# Maximum zone-centre phonon frequency without LO shift and bulk modulus across crystals that contain aluminium

The table lists maximum zone-centre phonon frequency without LO shift and bulk modulus for 12 crystals that contain aluminium. We compute every value with PET-OMat-S, running UPET 0.3.1.

```
crystal        structure  max. phonon at Γ, no LO shift (cm⁻¹)  bulk modulus (GPa)
Al3Ga2Sb4P           R3m                                 408.4                  52
Al2TeC               R3m                                 672.0                  59
BaZrAl6           P4/mmm                                 265.1                  60
Al8BiAs7            Pmm2                                 372.6                  62
Al3As2P            I-4m2                                 418.2                  72
Al6AsP5             P3m1                                 464.3                  79
Al2Ru       antifluorite                                 308.9                 128
Al2NiCu4Ag            Pm                                 296.9                 132
AlGa4Co5          P4/mmm                                 347.0                 172
AlCo2Pt             Pmmm                                 310.7                 173
ScAlB4              Pmmm                                 932.4                 182
NbAlRhW             P4mm                                 320.2                 190
```

ScAlB4 has the highest maximum zone-centre phonon frequency without LO shift in the table, 932.4 cm⁻¹, and BaZrAl6 has the lowest, 265.1 cm⁻¹. If we plot maximum zone-centre phonon frequency without LO shift against bulk modulus for these crystals, we get no clear pattern. Compare Al2TeC and BaZrAl6. Their bulk modulus is nearly equal (59 GPa and 60 GPa), while their maximum zone-centre phonon frequency without LO shift is clearly apart (672.0 cm⁻¹ and 265.1 cm⁻¹). Keep in mind that calculations like these cannot show whether every one of these crystals can be made. Some exist only on paper.